# Work function and density of states near the Fermi level of films that contain nickel

The table below holds calculated values of work function and density of states near the Fermi level for 6 films that contain nickel. All of them come from vdW-DF2 runs in SIESTA. The calculations start from structures already relaxed with PBEsol.

| crystal | crystal structure | film | work function (eV) | DOS within 0.2 eV of the Fermi level (states/eV per atom) |
|---|---|---|---|---|
| NiPtSi2(110) | P4mm | 9.2 Å | 4.81 | 0.226 |
| NiSi(110) | Pnma | 7.0 Å | 4.60 | 0.392 |
| LaNiBN(001) | P4/nmm | 7.4 Å | 1.98 | 0.549 |
| Fe3Ni2(0001) | R-3m | 4.0 Å | 4.62 | 1.125 |
| CoNiPd(11-20) | P3m1 | 7.8 Å | 4.53 | 1.146 |
| Co2Ni(0001) | CdI2 type | 12.0 Å | 5.07 | 1.165 |

Co2Ni(0001) has the largest work function in the table, 5.07 eV, and LaNiBN(001) the smallest, 1.98 eV. Sorting by the density of states near the Fermi level leaves the work function without any clear pattern.